**A table of minimum direct gaps for crystals of four elements**

For 8 crystals of four elements, we calculated the minimum direct gaps using mBJ as implemented in VASP, and the results are collected here. The geometries used here come from earlier relaxations with rev-vdW-DF2. We list the mean atomic mass for reference. It follows from the formula.

\begin{tabular}{lrr}
\hline
crystal & mean atomic mass (u) & minimum direct gap (eV) \\
\hline
Sr2TaBiO6 (Pmm2) & 66.1 & 3.17 \\
TaSn2BiO6 (Pmm2) & 72.3 & 2.70 \\
Ge2Sn2Se3S (Pm) & 81.5 & 1.21 \\
TaPb2BiO6 (Pmm2) & 90.0 & 2.78 \\
ZrPtSnSe6 (R3) & 97.6 & 1.28 \\
HfPbCO (P3m1) & 103.4 & 0.28 \\
ZrHfPtSe6 (R3) & 104.3 & 1.27 \\
WMoTe3S (P3m1) & 115.8 & 0.78 \\
\hline
\end{tabular}

Sr2TaBiO6 shows the largest minimum direct gap in the table, at 3.17 eV, while HfPbCO shows the smallest, at 0.28 eV. The mean atomic mass and the minimum direct gap broadly move in opposite directions: where the mean atomic mass is higher, the minimum direct gap is mostly smaller. ZrPtSnSe6 and Ge2Sn2Se3S go against this trend: ZrPtSnSe6 has the higher mean atomic mass of the two (97.6 u against 81.5 u), yet its minimum direct gap is larger (1.28 eV against 1.21 eV).